The table lists the minimum direct gaps of 11 crystals of two elements, which we calculate with HSE06@PBE in GPAW. A relaxation with r2SCAN provides the crystal structures for these calculations. Unlike the other columns, the mean atomic mass follows directly from the formula.

```
crystal    structure  minimum direct gap (eV)  mean atomic mass (u)
SbF3           Fm-3m                      5.2                  44.7
RuSi     zinc blende                      0.4                  64.6
Si7C           I-42m                      1.0                  26.1
MgTe2           Pa-3                      1.8                  93.2
SiSe2         P6_222                      1.8                  62.0
K3Sb           Fm-3m                      1.4                  59.8
ZrO2        P4_2/mnm                      5.6                  41.1
In2Se3          P6_1                      1.9                  93.3
BP       zinc blende                      4.3                  20.9
WS3           P4/ncc                      1.5                  70.0
HfO2        I4_1/amd                      6.6                  70.2
```

Of all entries, HfO2 shows the largest minimum direct gap (6.6 eV) and RuSi the smallest minimum direct gap (0.4 eV). In this table, mean atomic mass and minimum direct gap show no clear relation. WS3 and HfO2 have nearly the same mean atomic mass (70.0 u and 70.2 u), but clearly different values of minimum direct gap: 1.5 eV and 6.6 eV. Among the crystals that contain silicon, 3 in all, the mean minimum direct gap is 1.1 eV. For the rest it is 3.5 eV.